Calculated Young's modulus, minimum direct gap, elastic constant C44 and bulk modulus for crystals that contain germanium

This file holds Young's modulus, minimum direct gap, elastic constant C44 and bulk modulus for 6 crystals that contain germanium. The values come from PBE calculations run in GPAW.

\begin{tabular}{lrrrr}
\hline
crystal & Young's modulus (GPa) & minimum direct gap (eV) & C44 (GPa) & bulk modulus (GPa) \\
\hline
BaMoGeO6 (P312) & 91.89 & 1.6 & 30 & 91.3 \\
GeSnO4 (I-4m2) & 165.20 & 1.6 & 58 & 153.8 \\
Si5GeSnC5 (R3) & 296.35 & 2.2 & 99 & 158.8 \\
Sr2HfGeO6 (Fm-3m) & 255.63 & 4.1 & 99 & 169.9 \\
GeSiC2 (P6\_3mc) & 382.16 & 3.6 & 139 & 194.8 \\
Si3GeC4 (P3m1) & 404.23 & 3.3 & 147 & 204.0 \\
\hline
\end{tabular}

Sorting by minimum direct gap roughly sorts by bulk modulus too. Crystals with a larger minimum direct gap mostly have a higher bulk modulus. Compare Sr2HfGeO6 and Si3GeC4. Sr2HfGeO6 has the larger minimum direct gap, 4.1 eV against 3.3 eV. But its bulk modulus is lower, 169.9 GPa against 204.0 GPa.